Results for crystals of space group P-43m that contain oxygen: elastic constant C11 and density

The table below lists the elastic constant C11 and density of 6 crystals of space group P-43m that contain oxygen, calculated with PBEsol in the unnamed code.

| crystal | C11 (GPa) | density (g/cm³) |
|---|---|---|
| Au4SO | 106.1 | 11.516 |
| Ag4SO | 70.6 | 6.364 |
| CrReO4 | 95.8 | 6.228 |
| Cu4SO | 106.4 | 5.387 |
| Be4Te3O | 118.6 | 5.227 |
| Be4Se3O | 161.2 | 4.322 |

At the upper end of the density values is Au4SO with 11.516 g/cm³. At the lower end is Be4Se3O with 4.322 g/cm³. On the whole, the density runs against the elastic constant C11: where the elastic constant C11 is higher, the density is usually lower. One departure from the trend: Au4SO has a higher elastic constant C11 than Ag4SO (106.1 GPa versus 70.6 GPa), while its density is higher (11.516 g/cm³ versus 6.364 g/cm³). The density rises at every step of the series Cu4SO 5.387 g/cm³, Ag4SO 6.364 g/cm³, Au4SO 11.516 g/cm³, in which one element descends its group.